The table below lists the formation energy, density and mean nearest-neighbour distance of 20 crystals of three elements, calculated with r2SCAN+D3(BJ) in VASP 6.6.1.

```
crystal      structure  formation energy (eV/atom)  density (g/cm³)  mean nearest-neighbour distance (Å)
ZnSiN2           P-6m2                        0.28            4.424                                 1.80
GaAuS2            P3m1                       −0.17            6.223                                 2.37
Ga5As2P3           R3m                       −0.48            4.690                                 2.37
Al2SeS           P-6m2                       −0.92            2.951                                 2.37
ReMoS4           P-3m1                       −0.72            6.392                                 2.39
NbPtS4            P2/m                       −0.74            5.858                                 2.42
TaNb3S8            R3m                       −1.27            5.102                                 2.45
TaNb3S8           Imm2                       −1.27            5.176                                 2.46
ZnHgSe2            R3m                       −0.49            6.876                                 2.50
Ga2SbAs          P-4m2                       −0.29            5.500                                 2.52
WMoSe4              Pm                       −0.68            8.031                                 2.53
ZrHfBr8             P2                       −1.82            4.676                                 2.54
Mo4TeSe7            Cm                       −0.69            6.980                                 2.54
MgPbP2           I-42d                       −0.20            4.689                                 2.55
TaPI              P3m1                       −0.38            8.017                                 2.60
LiHgP     half-Heusler                       −0.36            7.095                                 2.63
NbSnTe4           C2/m                       −0.30            6.664                                 2.83
CdPbTe2            R3m                       −0.28            6.237                                 2.88
SnPbI6              R3                       −0.77            5.335                                 2.93
CaMg2Bi2         P-3m1                       −0.68            5.683                                 2.98
```

ZnSiN2 shows the highest formation energy, 0.28 eV/atom, whereas ZrHfBr8 shows the lowest, −1.82 eV/atom. Within this set, the density shows no evident dependence on the formation energy. Of the crystals in the table, 3 contain tantalum. Their mean formation energy is −0.97 eV/atom, while that of the other crystals is −0.55 eV/atom.